Here 6 crystals with the fluorite structure are listed with elastic constant C44, band gap, lattice parameter a and shear modulus. These values were calculated in SIESTA with optB88-vdW.

| crystal | C44 (GPa) | band gap (eV) | a (Å) | shear modulus (GPa) |
|---|---|---|---|---|
| CoSi2 | 78.6 | 0.000 | 5.397 | 62 |
| HgF2 | 4.8 | 1.247 | 5.612 | 12 |
| CdF2 | 15.2 | 2.888 | 5.460 | 26 |
| ZrO2 | 68.7 | 3.256 | 5.119 | 111 |
| PbF2 | 26.3 | 4.389 | 5.988 | 26 |
| SrF2 | 30.5 | 6.729 | 5.832 | 34 |

Of the crystals in the table, ZrO2 has the highest shear modulus, at 111 GPa. The lowest shear modulus belongs to HgF2, at 12 GPa. In most pairs of crystals, the one with the higher elastic constant C44 also has the higher shear modulus. The tendency fails for CoSi2 and ZrO2. The elastic constant C44 is 78.6 GPa for CoSi2 and 68.7 GPa for ZrO2. The shear modulus is 62 GPa for CoSi2 and 111 GPa for ZrO2, so that of CoSi2 is lower.